The following table holds 10 carbon vacancies together with their defect formation energy and outward shift of the neighbours, all calculated by me with PBE in Quantum ESPRESSO.

| crystal | crystal structure | defect | defect formation energy (eV) | mean outward shift of neighbours (Å) |
|---|---|---|---|---|
| TiVCN | R3m | C vacancy, cell of 27 atoms | 0.379 | 0.146 |
| ZrSiC2 | P3m1 | C vacancy (site 3 of 6), cell of 35 atoms | 1.664 | 0.141 |
| Ti2CN | R-3m | C vacancy, cell of 27 atoms | 0.801 | 0.111 |
| TiTa2Nb2C5 | Cm | C vacancy (site 1 of 5), cell of 29 atoms | 0.413 | 0.108 |
| Si5PbC6 | P3m1 | C vacancy (site 1 of 6), cell of 35 atoms | −2.177 | 0.092 |
| TiTa3C4 | Pm-3m | C vacancy (next to 6 Ta), cell of 31 atoms | 0.477 | 0.091 |
| Hf2Ti3C2N3 | R3m | C vacancy (next to 3 Hf and 3 Ti), cell of 39 atoms | 1.351 | 0.077 |
| Hf2InC | P6_3/mmc | C vacancy, cell of 31 atoms | 3.381 | 0.070 |
| Nb2AlC | P6_3/mmc | C vacancy, cell of 31 atoms | 2.514 | 0.010 |
| SiC | P3m1 | C vacancy (site 4 of 5), cell of 39 atoms | 3.445 | 0.008 |

- In most cases, the crystal with the higher defect formation energy has the smaller outward shift of the neighbours.
- Not every pair follows this. For the C vacancy in ZrSiC2 the defect formation energy is 1.664 eV and for the C vacancy in Si5PbC6 it is −2.177 eV, so the C vacancy in ZrSiC2 has the higher defect formation energy, yet the outward shift of the neighbours of the C vacancy in ZrSiC2, 0.141 Å, is larger than that of the C vacancy in Si5PbC6, 0.092 Å.
- Among these crystals, the outward shift of the neighbours of the C vacancy in TiVCN is largest, at 0.146 Å, while that of the C vacancy in SiC is smallest, at 0.008 Å.

All defects here are neutral. Their energies refer to atoms exchanged with the pure elements.